Using CP2K and optB88-vdW, we obtained the minimum direct gap and mean nearest-neighbour distance of 12 crystals of three elements, listed in the table that follows.

```
crystal                    minimum direct gap (eV)  mean nearest-neighbour distance (Å)
CsLuS2 (R-3m)                                2.794                                 2.90
BaClF (P4/nmm)                               5.844                                 2.86
BiBrO (P4/nmm)                               2.268                                 2.66
WTeS (R3m)                                   1.418                                 2.55
Al2GaAs3 (Imm2)                              1.175                                 2.48
WSeS (R3m)                                   1.673                                 2.48
Pt3SnS8 (C2/m)                               1.056                                 2.44
HfPbO3 (cubic perovskite)                    2.534                                 2.24
ScAgO2 (R-3m)                                3.009                                 2.11
Ge3SnO8 (P2)                                 1.108                                 1.91
Ti3GeO8 (P3m1)                               3.427                                 1.79
SnSiO4 (I4_1/a)                              1.702                                 1.74
```

We find no clear relation between the mean nearest-neighbour distance and the minimum direct gap in this table. BaClF has the largest minimum direct gap in the table, at 5.844 eV, and Pt3SnS8 has the smallest minimum direct gap, at 1.056 eV. CsLuS2 and BaClF have almost the same mean nearest-neighbour distance (2.90 Å and 2.86 Å) but a clearly different minimum direct gap: 2.794 eV against 5.844 eV.